The calculations cover 13 point defects in crystals that contain zirconium. They were run with LAK in VASP. The table collects the resulting change in volume per atom and density of states near the Fermi level.

| crystal | crystal structure | defect | change in volume (%) | DOS within 0.4 eV of the Fermi level (states/eV per atom) |
|---|---|---|---|---|
| Zr2Hf3C5 | R-3m | 20% N | -1.389 | 0.14 |
| ZrTa2Nb3N6 | Amm2 | 16.7% O | 0.861 | 0.17 |
| ZrTaNb2N4 | P3m1 | Bi-doped, −2.4% biaxial strain in the (0001) plane, cell of 32 atoms | 1.458 | 0.26 |
| ZrN | NiAs type | 25% Hf | -1.266 | 0.27 |
| ZrTa5C6 | P-3m1 | 16.7% B | 1.444 | 0.29 |
| Zr2Hf5N7 | Immm | 14.3% O | 0.216 | 0.31 |
| ZrTiSi4 | F222 | 16.7% Hf | -0.458 | 0.32 |
| Zr2HfTiN4 | R3m | 12.5% Ta | -0.860 | 0.35 |
| Zr2NbN3 | P-3m1 | O-doped, cell of 24 atoms | 0.249 | 0.36 |
| Zr3Ti4N7 | Immm | 25% Sn | 5.862 | 0.39 |
| Li2ZrRh4Bi | R-3m | 25% Ag | 9.094 | 0.42 |
| ZrMoN2 | P-6m2 | O-doped, cell of 36 atoms | 0.279 | 0.43 |
| ZrV2 | cubic Laves | 25% Ti | -2.488 | 1.77 |

The range of the change in volume per atom runs from -2.488 % for ZrV2 with 25% Ti to 9.094 % for Li2ZrRh4Bi with 25% Ag. The change in volume per atom and the density of states near the Fermi level show no clear relation in this table.